**Crystals that contain germanium: calculated longitudinal speed of sound and Debye temperature**

Listed below are 16 crystals that contain germanium with their longitudinal speed of sound and Debye temperature, all calculated with PET-OMat-S in UPET.

| crystal | structure | longitudinal speed of sound (km/s) | elastic Debye temperature (K) |
|---|---|---|---|
| Ge2Sn3 | P4/mbm | 3.09 | 150.92 |
| CaMgGeSe3 | P-6 | 3.94 | 221.20 |
| Pt3SiGe | Cmcm | 4.17 | 257.71 |
| ScGeSbSe4 | Cmme | 4.19 | 268.11 |
| YMgGe | P6_3/mmc | 5.02 | 353.18 |
| SiGe3 | Cm | 5.33 | 378.11 |
| Co2Ni2SiGe | P-6m2 | 5.55 | 330.82 |
| Nb2MnGe | Ama2 | 5.70 | 397.60 |
| Zr3Co3SiGe2 | P-6 | 5.80 | 415.95 |
| Ni3RuSi2Ge2 | Pm | 5.90 | 440.72 |
| Mg8SiGe3 | Pm-3m | 6.27 | 447.31 |
| TaVMo8Si3Ge3 | C2 | 6.29 | 467.66 |
| Ni3RuSi3Ge | Pm | 6.37 | 489.45 |
| Ti2V2Si3Ge | Fmm2 | 6.59 | 468.96 |
| Mn2AlCo4Ge | P4/mmm | 6.71 | 531.90 |
| MoSiGe | Cmmm | 6.96 | 583.64 |

In general, a higher longitudinal speed of sound goes with a higher Debye temperature in this table. Consider Co2Ni2SiGe and YMgGe. Although the longitudinal speed of sound of Co2Ni2SiGe is higher (5.55 km/s against 5.02 km/s), its Debye temperature is lower: 330.82 K against 353.18 K. Mean Debye temperature: 428.03 K for the 10 crystals that contain silicon, 320.49 K for the others. Values of Debye temperature range from 150.92 K for Ge2Sn3 up to 583.64 K for MoSiGe.